Computed electron affinity and band gap, films with (010) faces

The table below lists the electron affinity and band gap of 9 films with (010) faces, which we calculate with WC in GPAW 26.7.0. A relaxation with r2SCAN provides the crystal structures for these calculations.

```
crystal          crystal structure              film  electron affinity (eV)  band gap (eV)
SiGeO4(010)                   Cmmm            12.3 Å                    5.33           2.46
Al4CO4(010)                 Cmc2_1             8.6 Å                    4.94           0.58
ZrGeO4(010)                 P2_1/c             7.0 Å                    4.62           2.77
CdPbAsP(010)                    Cc            12.9 Å                    4.59           0.27
Ge2BiSbTe5(010)                 Cm            12.1 Å                    3.88           0.66
SiGe(010)                     Ama2  11.1 Å, H-capped                    3.58           1.10
Tl3AsSe2S(010)                  Cm             9.6 Å                    3.28           1.28
Sr3As4(010)                   Fdd2             4.4 Å                    2.35           1.04
Li5AlO4(010)                  Pmmn             9.6 Å                    1.51           3.27
```

Li5AlO4(010) shows the largest band gap in the table, at 3.27 eV, while CdPbAsP(010) has the smallest, at 0.27 eV. In this table, electron affinity and band gap show no clear relation. Compare ZrGeO4(010) and CdPbAsP(010): almost equal in electron affinity (4.62 eV, 4.59 eV), they part clearly in band gap (2.77 eV, 0.27 eV). On average, the band gap comes to 2.27 eV for the 4 crystals that contain oxygen and to 0.87 eV for the rest.